For 9 crystals that contain aluminium, the minimum optical phonon frequency, formation energy, maximum zone-centre phonon frequency without LO shift and bulk modulus come from calculations with optB88-vdW in VASP. The table collects them.

```
crystal                   min. optical phonon at Γ (cm⁻¹)  formation energy (eV/atom)  max. phonon at Γ, no LO shift (cm⁻¹)  bulk modulus (GPa)
AlRu2Mo (Heusler)                                  135.79                     -0.3027                                 298.5                 244
Al2CoPt (Heusler)                                  156.27                     -0.7772                                 314.2                 176
Al2Co (antifluorite)                               266.97                     -0.3775                                 316.9                 117
Al2CoNi (Heusler)                                  188.07                     -0.6164                                 336.9                 164
MnAlCoSi (F-43m)                                   234.40                     -0.4028                                 359.3                 205
Al3Co2 (P-3m1)                                     192.88                     -0.4972                                 375.2                 140
Li2TiAl (Heusler)                                  228.04                      0.0370                                 456.6                  59
Al4PN3 (P-43m)                                     245.32                     -1.1674                                 578.7                 152
YAlO3 (cubic perovskite)                           -59.81                     -3.5963                                 781.1                 212
```

As a tendency, the minimum optical phonon frequency is lower in crystals whose bulk modulus is higher. MnAlCoSi and Al2CoNi break the tendency. With 205 GPa, MnAlCoSi has a higher bulk modulus than Al2CoNi, which has 164 GPa. Yet the minimum optical phonon frequency of MnAlCoSi, 234.40 cm⁻¹, is higher than that of Al2CoNi, 188.07 cm⁻¹. Likewise, Al4PN3 and Li2TiAl run against the tendency. For Al4PN3, the bulk modulus is 152 GPa and the minimum optical phonon frequency is 245.32 cm⁻¹. For Li2TiAl, the values are 59 GPa and 228.04 cm⁻¹. So Al4PN3 has the higher bulk modulus but the higher minimum optical phonon frequency. AlRu2Mo has the highest bulk modulus in the table, 244 GPa. Li2TiAl has the lowest, 59 GPa.

A negative phonon frequency in the table is an imaginary one. It indicates that the crystal is not stable in the structure given.